We calculated the change in volume per atom and density of states near the Fermi level of 7 point defects in crystals that contain ruthenium with PBEsol, using the unnamed plane-wave code. The results are given in the table.

| crystal | crystal structure | defect | change in volume (%) | DOS within 0.4 eV of the Fermi level (states/eV per atom) |
|---|---|---|---|---|
| IrRu | Cm | Mo-doped, cell of 30 atoms | 0.4 | 0.89 |
| Ru | hcp | Be-doped, cell of 36 atoms | -0.6 | 0.82 |
| AlRu | CsCl type | Co-doped, cell of 32 atoms | -0.8 | 0.76 |
| SrCaRu2O6 | Amm2 | H-doped, cell of 30 atoms | -0.5 | 0.68 |
| RuO2 | rutile | 25% Co | -4.2 | 0.60 |
| Ba3SrRu4O12 | Pm | Na-doped, cell of 40 atoms | -1.5 | 0.58 |
| RuB2 | Pmmn | Al-doped, cell of 24 atoms | 4.7 | 0.27 |

We find no clear link between the change in volume per atom and the density of states near the Fermi level here. Al-doped RuB2 has the largest change in volume per atom, at 4.7 %, and RuO2 with 25% Co the smallest, at -4.2 %. For the 3 crystals that contain oxygen, the mean change in volume per atom is -2.1 %, against 0.9 % for the rest.